### Computed minimum direct gap, layer spacing and mean nearest-neighbour distance of selected sheets that contain tellurium

Using CP2K at the LDA level, we calculated the minimum direct gap, layer spacing and mean nearest-neighbour distance of 10 sheets that contain tellurium. The values are listed below.

| crystal | form | minimum direct gap (eV) | layer spacing (Å) | mean nearest-neighbour distance (Å) |
|---|---|---|---|---|
| PbBi2Te4 | 2 layers | 0.5 | 13.7768 | 3.09 |
| Bi2Te3 | parallel, Te over a deeper Te | 0.5 | 10.0622 | 3.08 |
| BiSbTe3 | 3 layers | 0.3 | 9.9959 | 3.04 |
| Sb4Te3Se3 | 3 layers | 0.2 | 9.6955 | 2.90 |
| BiSbTe2S | 2 layers | 0.4 | 9.5551 | 2.92 |
| BiSbTeSe2 | 3 layers | 0.4 | 9.4409 | 2.89 |
| InTe | 3 layers | 0.8 | 8.6670 | 2.78 |
| ZnPbTe2 | 2 layers | 1.3 | 8.3313 | 2.71 |
| MoTe2 | turned 180°, Te over Te | 1.2 | 7.7030 | 2.71 |
| MoTeSe | 3 layers | 0.7 | 6.6662 | 2.58 |

The mean nearest-neighbour distance ranges from 2.58 Å for MoTeSe to 3.09 Å for PbBi2Te4. If the crystals are compared in pairs, the one with the larger layer spacing usually also has the larger mean nearest-neighbour distance. Compare Sb4Te3Se3 with BiSbTe2S: Sb4Te3Se3 has the larger layer spacing (9.6955 Å against 9.5551 Å) but the smaller mean nearest-neighbour distance (2.90 Å against 2.92 Å).